Defect formation energy, outward shift of the neighbours and density of states near the Fermi level for a set of point defects in crystals that contain nitrogen

We calculated the defect formation energy, outward shift of the neighbours and density of states near the Fermi level for 9 point defects in crystals that contain nitrogen and collected the results in the table below. The method was PBE, and the program was VASP 6.6.1.

```
crystal,crystal structure,defect,defect formation energy (eV),mean outward shift of neighbours (Å),DOS within 0.4 eV of the Fermi level (states/eV per atom)
ZrNbN2,P-6m2,"Nb vacancy, cell of 35 atoms",3.11,0.119,0.4
HfTi2N3,P-3m1,"N vacancy (next to 6 Ti), cell of 23 atoms",2.70,0.077,0.4
Ti4Al2CN,P-3m1,"N vacancy, cell of 31 atoms",4.60,0.059,0.5
ZrHf3N4,Pm-3m,"Zr vacancy, cell of 31 atoms",2.30,0.032,0.3
TiNb2MoN4,P-6m2,"N vacancy (next to 3 Mo and 3 Nb), cell of 31 atoms",2.53,0.019,0.5
HfTi3CN3,R3m,"N-on-C antisite, cell of 32 atoms",-1.59,0.011,0.4
VWN2,P6_3/mmc,"W vacancy, cell of 31 atoms",0.54,-0.004,0.3
TiNbCN,P4/mmm,"Ti-on-Nb antisite, cell of 32 atoms",-0.96,-0.026,0.4
AlGaAsN,P3m1,"Al-on-Ga antisite, cell of 36 atoms",-0.74,-0.027,0.1
```

Next we compared the defect formation energy with the outward shift of the neighbours. Crystals with a higher defect formation energy mostly had a larger outward shift of the neighbours as well, though not in every case. Not all crystals followed this. Compared with the N-on-C antisite in HfTi3CN3, the Al-on-Ga antisite in AlGaAsN had a higher defect formation energy, -0.74 eV against -1.59 eV, and still a smaller outward shift of the neighbours, -0.027 Å against 0.011 Å. The outward shift of the neighbours was largest for the Nb vacancy in ZrNbN2 at 0.119 Å and smallest for the Al-on-Ga antisite in AlGaAsN at -0.027 Å. In these calculations the defects carried no charge, and the energies assumed that atoms were exchanged with the pure elements.